### Formation energy and band gap across crystals that contain silicon

This entry records formation energy and band gap for 9 crystals that contain silicon. None of the values are measured: each comes from a PBE+D3(BJ) calculation in GPAW 26.7.0.

| crystal | structure | formation energy (eV/atom) | band gap (eV) |
|---|---|---|---|
| MgSiN2 | P3m1 | -0.8975 | 1.607 |
| SiSe2 | Ibam | -0.3783 | 1.435 |
| V2MoSiO10 | P-4 | -2.1513 | 1.672 |
| SiGe2Pb3Cl18 | R32 | -1.0601 | 2.087 |
| SiS2 | P6_3/mmc | -0.2636 | 0.000 |
| Si4PbC5 | I-4 | 0.0969 | 1.935 |
| Si4GeC5 | I-4 | -0.1627 | 1.470 |
| ZnAg2SiO4 | P-3m1 | -0.9651 | 0.000 |
| TiSiS2 | Pmm2 | -0.7593 | 0.000 |

No obvious pattern links the formation energy of these crystals to their band gap. Formation energy runs from -2.1513 eV/atom for V2MoSiO10 up to 0.0969 eV/atom for Si4PbC5.